The table lists the band gaps of 6 crystals that contain arsenic, as calculated with SCAN in VASP. The crystal structures had been relaxed with rev-vdW-DF2 before these calculations were made. The mean atomic mass is included for reference and follows from the formula rather than from the calculations.

| crystal | mean atomic mass (u) | band gap (eV) |
|---|---|---|
| SnPbAsF (Amm2) | 105.0 | 0.000 |
| Sn2AsBr (Pmn2_1) | 98.1 | 0.386 |
| Ge2As2Te4S (R3m) | 93.1 | 0.352 |
| BSbAs2 (P3m1) | 70.6 | 0.000 |
| Tl3As5O9 (P31m) | 66.6 | 3.011 |
| B2AsN (P-6m2) | 27.6 | 0.000 |

The band gap does not follow the mean atomic mass in any clear way here.